# Mean nearest-neighbour distance and work function of films that contain copper

Below are 9 films that contain copper with their mean nearest-neighbour distance and work function, all computed at the PBE level using VASP 6.6.1.

```
crystal          crystal structure                     film  mean nearest-neighbour distance (Å)  work function (eV)
CuSn4(110)                    Ccce                    5.7 Å                                 2.71                4.24
ZnNi2Cu(110)               Heusler                    4.0 Å                                 2.45                4.71
Zr4CuHg(101)                P4/mmm                   12.4 Å                                 2.96                3.34
BaCuSbF(100)                P4/nmm                    9.0 Å                                 2.60                3.78
Al2NiCu2Ag(110)               P4mm                    4.3 Å                                 2.50                4.63
MgAl2InCu2(110)                  –   9 Å, Mg at the surface                                 2.54                3.81
AlInCu(110)           half-Heusler                    4.3 Å                                 2.60                4.22
Co2Cu(100)                    C2/m                    9.0 Å                                 2.43                4.48
Ni2Cu3(111)                      –  10 Å, Ni at the surface                                 2.51                5.13
```

Of all entries, Ni2Cu3(111) has the largest work function, at 5.13 eV, and Zr4CuHg(101) the smallest, at 3.34 eV. Broadly, a larger mean nearest-neighbour distance goes with a smaller work function in this set. Despite a mean nearest-neighbour distance of 2.51 Å, larger than the 2.43 Å of Co2Cu(100), Ni2Cu3(111) has a work function of 5.13 eV, which is larger than the 4.48 eV of Co2Cu(100). The 3 crystals that contain nickel have a mean work function of 4.82 eV, the others 3.98 eV.